Below are the reflectance at 589 nm and median optical transition energy for 10 crystals that contain oxygen. I computed every value with r2SCAN (shifted to the DD-PBE0 gap) in VASP 6.6.1.

| crystal | structure | reflectance at 589 nm (%) | median optical transition energy (eV) |
|---|---|---|---|
| BaTiO3 | P4mm | 16 | 8.522 |
| Zn2GeO4 | I-42d | 8 | 12.820 |
| Zn4SiGeO8 | I-4 | 7 | 13.642 |
| SrCaZr2O6 | P4/mmm | 11 | 10.239 |
| Sr2ZrSnO6 | P4/mmm | 10 | 11.024 |
| SrCaSn2O6 | P4/mmm | 9 | 11.179 |
| PbTiO3 | P4mm | 17 | 7.921 |
| ZrGe2SnO6 | P4/mmm | 21 | 5.541 |
| Zn2SiO4 | I-42d | 6 | 14.364 |
| ZrSnPb2O6 | P4/mmm | 17 | 7.134 |

I see a tendency for the reflectance at 589 nm to be lower where the median optical transition energy is higher. Of all rows, Zn2SiO4 shows the highest median optical transition energy, at 14.364 eV. The lowest median optical transition energy belongs to ZrGe2SnO6, at 5.541 eV.

These calculations don't tell me whether all of these crystals can actually be made. Some exist only on paper.